## A look at density of states near the Fermi level and volume per atom across crystals of space group Pm

Here are 10 crystals of space group Pm, and for each one we've got the density of states near the Fermi level and volume per atom, computed with PBE using VASP. With PBE, calculated volumes tend to be slightly too large, and so the densities are slightly too low.

| crystal | DOS within 0.2 eV of the Fermi level (states/eV per atom) | volume per atom (Å³) |
|---|---|---|
| Zr3HfSi2Ge2 | 0.2 | 18.21 |
| ZrHf3Si4 | 0.2 | 17.30 |
| Zr2HfWSi4 | 0.5 | 16.62 |
| Cu2AgSn | 0.3 | 16.35 |
| Zr2TiWSi4 | 0.6 | 16.07 |
| Ti3WSi3Ge | 0.5 | 15.24 |
| NiPt5SiGe2 | 0.3 | 15.00 |
| HfCo2Si4Ge | 0.4 | 14.85 |
| V2NiPtSi4 | 0.4 | 13.95 |
| Ni3Pd2PtSi3 | 0.2 | 13.19 |

Of all the crystals listed, Zr3HfSi2Ge2 comes out with the largest volume per atom, 18.21 Å³, while Ni3Pd2PtSi3 has the smallest, 13.19 Å³. Between volume per atom and density of states near the Fermi level there's no clear relation in this table. The 3 crystals that contain platinum have a mean volume per atom of 14.05 Å³, the rest 16.38 Å³.